**Films with (0001) faces compared by surface energy, work function and density of states near the Fermi level**

Below are the surface energy, work function and density of states near the Fermi level of 12 films with (0001) faces, all calculated in GPAW 26.7.0 at the PBE level.

| crystal | crystal structure | film | surface energy (J/m²) | work function (eV) | DOS within 0.2 eV of the Fermi level (states/eV per atom) |
|---|---|---|---|---|---|
| Pd(0001) | hcp | 4.6 Å | 1.3 | 5.227 | 2.38 |
| Zr(0001) | hcp | 10.3 Å | 1.6 | 4.172 | 1.57 |
| Rh3Mo(0001) | P6_3/mmc | 6.6 Å | 2.3 | 5.126 | 1.50 |
| TaW3(0001) | R-3m | 3.7 Å | 3.3 | 4.084 | 1.21 |
| Mn3Ge(0001) | P6_3/mmc | 8.3 Å | 1.9 | 4.567 | 1.20 |
| VSi2(0001) | P6_222 | 10.6 Å | 2.1 | 4.149 | 0.92 |
| TiW4(0001) | R-3m | 9.2 Å | 3.2 | 4.162 | 0.81 |
| In(0001) | R-3m | 9.8 Å | 0.3 | 3.981 | 0.51 |
| Li5Sn2(0001) | R-3m | 6.6 Å | 0.7 | 2.792 | 0.43 |
| Li3Ga2(0001) | R-3m | 18.4 Å | 1.6 | 4.249 | 0.35 |
| Cu(0001) | P6_3/mmc | 10.5 Å | 1.3 | 4.738 | 0.34 |
| Ag(0001) | P6_3/mmc | 7.2 Å | 0.7 | 4.452 | 0.30 |

Pd(0001) has the largest work function in the table, 5.227 eV, and Li5Sn2(0001) the smallest, 2.792 eV. Here work function and density of states near the Fermi level vary without a clear connection. The work function hardly separates Zr(0001) (4.172 eV) from Li3Ga2(0001) (4.249 eV), but the density of states near the Fermi level does: 1.57 states/eV per atom against 0.35 states/eV per atom.